**Effective electron mass and volume per atom of crystals that contain cadmium**

The table lists the effective electron mass and volume per atom of 12 crystals that contain cadmium, all calculated with r2SCAN in VASP.

```
crystal            electron mass (mₑ)  volume per atom (Å³)
CdHgSnSe3 (P3m1)                0.162                  32.0
Cd5Se4S (R3m)                   0.102                  28.2
MgCd4HgSe4S2 (Cm)               0.118                  27.4
MnCdSe2 (Cm)                    0.172                  27.0
Mg3CdSeS3 (R3m)                 0.246                  24.1
Ga3InCd2S8 (C2)                 0.242                  23.8
CdP2 (P2_1/c)                   0.244                  23.5
Cd2SiGeP4 (I-4)                 0.259                  21.8
Zn4CdS5 (R3m)                   0.193                  20.6
CdHClO (P6_3mc)                 0.325                  15.2
MgCdSn2O6 (R3)                  0.256                  12.1
MgCdB4H16 (Cmm2)                0.574                   8.9
```

Of the crystals in the table, MgCdB4H16 has the largest effective electron mass, at 0.574 mₑ, while Cd5Se4S has the smallest, at 0.102 mₑ. The volume per atom and the effective electron mass largely run against each other: a larger volume per atom usually comes with a smaller effective electron mass. Mg3CdSeS3 and Zn4CdS5 provide a counterexample. The volume per atom of Mg3CdSeS3 is larger (24.1 Å³ against 20.6 Å³), but the effective electron mass of Mg3CdSeS3 is larger (0.246 mₑ against 0.193 mₑ). A mean effective electron mass of 0.160 mₑ belongs to the 5 crystals that contain selenium, and one of 0.299 mₑ to all the others.

The calculations treat all candidates alike, but they do not show whether each can be made, and some of these crystals are purely hypothetical.